# Results for crystals that contain arsenic: shear modulus, elastic constant C44 and transverse speed of sound

For this sheet I ran PW91 calculations in VASP 6.6.1 on 9 crystals that contain arsenic. The table gives the resulting shear modulus, elastic constant C44 and transverse speed of sound.

| crystal | structure | shear modulus (GPa) | C44 (GPa) | transverse speed of sound (km/s) |
|---|---|---|---|---|
| InAs | zinc blende | 25 | 33 | 2.158 |
| Mg2AsH | P4/mmm | 39 | 24 | 3.514 |
| AlAs | wurtzite | 39 | 32 | 3.288 |
| GaAs | wurtzite | 40 | 32 | 2.812 |
| AlAs | zinc blende | 40 | 52 | 3.337 |
| GaAs | zinc blende | 41 | 51 | 2.836 |
| AlGa2As3 | I-4m2 | 41 | 51 | 2.982 |
| AlB2As3 | I-4m2 | 75 | 83 | 4.092 |
| BAs | zinc blende | 125 | 144 | 4.950 |

In most cases, the crystal with the higher elastic constant C44 also has the higher shear modulus. I note an exception in InAs and Mg2AsH: InAs has the higher elastic constant C44 (33 GPa, against 24 GPa for Mg2AsH), while its shear modulus of 25 GPa is lower than the 39 GPa of Mg2AsH. I find no steady trend in the shear modulus as one element is replaced by the next heavier one in its group: BAs 125 GPa, AlAs (zinc blende) 40 GPa, GaAs (zinc blende) 41 GPa, InAs 25 GPa.